Calculated band gap and effective hole mass of crystals of space group Cm

Using GPAW 26.7.0 with PBEsol+D3(BJ), I calculated the band gap and effective hole mass of 10 crystals of space group Cm, and these are the values. All structures come from an earlier relaxation with r2SCAN. The mean atomic mass is taken from the formula and is not an output of the calculations.

\begin{tabular}{lrrr}
\hline
crystal & mean atomic mass (u) & band gap (eV) & hole mass (mₑ) \\
\hline
AlInAsP & 62 & 1.03 & 0.220 \\
Al3In3As5P & 69 & 0.65 & 0.152 \\
AlGa2In3P6 & 58 & 0.93 & 0.191 \\
Al3In3AsP5 & 55 & 1.42 & 0.278 \\
Ga3InSbP3 & 67 & 0.39 & 0.116 \\
Ga3InAsP3 & 61 & 0.91 & 0.155 \\
AlGa2P3 & 43 & 1.41 & 0.304 \\
AlGa2As2P & 58 & 1.29 & 0.198 \\
AlInAs2 & 73 & 0.55 & 0.126 \\
AlInP2 & 51 & 1.51 & 0.311 \\
\hline
\end{tabular}

The effective hole mass and the band gap tend to go together: a larger effective hole mass mostly comes with a larger band gap. This does not hold for AlInAsP and AlGa2As2P. With 0.220 mₑ against 0.198 mₑ, AlInAsP has the larger effective hole mass, yet its band gap is smaller: 1.03 eV against 1.29 eV. Of all entries, AlInP2 shows the largest effective hole mass, at 0.311 mₑ, while the smallest effective hole mass belongs to Ga3InSbP3, at 0.116 mₑ. The band gaps here come from PBEsol+D3(BJ), which usually gives values smaller than measured ones.